Lattice parameter a, band gap and lattice parameter b for a set of crystals of space group C222 that contain arsenic

Below are 6 crystals of space group C222 that contain arsenic. Their lattice parameter a, band gap and lattice parameter b come from r2SCAN calculations run in the unnamed plane-wave code.

| crystal | a (Å) | band gap (eV) | b (Å) |
|---|---|---|---|
| Sr2TiTaNi2As4 | 5.605 | 0.0 | 13.07 |
| Al2Ga4As5P | 5.635 | 1.6 | 16.90 |
| Al5InAs6 | 5.746 | 1.8 | 17.23 |
| AlGa2In3As6 | 5.875 | 0.6 | 17.61 |
| In6AsP5 | 5.940 | 0.9 | 17.82 |
| In6SbAsP4 | 6.049 | 0.5 | 18.13 |

The lattice parameter a ranges from 5.605 Å for Sr2TiTaNi2As4 up to 6.049 Å for In6SbAsP4. Ranking the crystals by lattice parameter a reproduces their ranking by lattice parameter b exactly.